## How crystals that contain hafnium compare in basal-plane Drude plasma energy and product of resistivity and mean free path

For 10 crystals that contain hafnium, we calculate the basal-plane Drude plasma energy and product of resistivity and mean free path with r2SCAN, running the calculations in the unnamed plane-wave code, and collect the results in the table below. The mean atomic mass is simple arithmetic on the formula, not an output of the calculations.

```
crystal  structure  basal-plane Drude plasma energy (eV)  resistivity × mean free path (×10⁻¹⁶ Ω m²)  mean atomic mass (u)
HfNbC2        R-3m                                   5.7                                       10.62                  73.9
HfTiGe      P4/nmm                                   4.4                                       14.20                  99.7
HfV2C3       P-3m1                                   4.0                                       15.11                  52.7
HfVMoC2        R3m                                   4.0                                       17.15                  69.9
Hf2Cu       I4/mmm                                   3.7                                       18.96                 140.2
Hf2Au       I4/mmm                                   4.1                                       22.27                 184.7
Hf2S      P6_3/mmc                                   3.0                                       24.68                 129.7
HfTiSi2     P4/mmm                                   2.2                                       42.32                  70.6
HfWC          P3m1                                   1.5                                       57.10                 124.8
HfNiGe      P6_3mc                                   1.9                                       60.19                 103.3
```

The table shows an opposing tendency: a larger product of resistivity and mean free path usually goes with a lower basal-plane Drude plasma energy. The trend does not hold for Hf2Au and HfV2C3. The product of resistivity and mean free path of Hf2Au (22.27 ×10⁻¹⁶ Ω m²) exceeds that of HfV2C3 (15.11 ×10⁻¹⁶ Ω m²), while the basal-plane Drude plasma energy of Hf2Au (4.1 eV) is higher than the 4.0 eV of HfV2C3. No crystal here has a basal-plane Drude plasma energy above that of HfNbC2, 5.7 eV, and none falls below that of HfWC, 1.5 eV.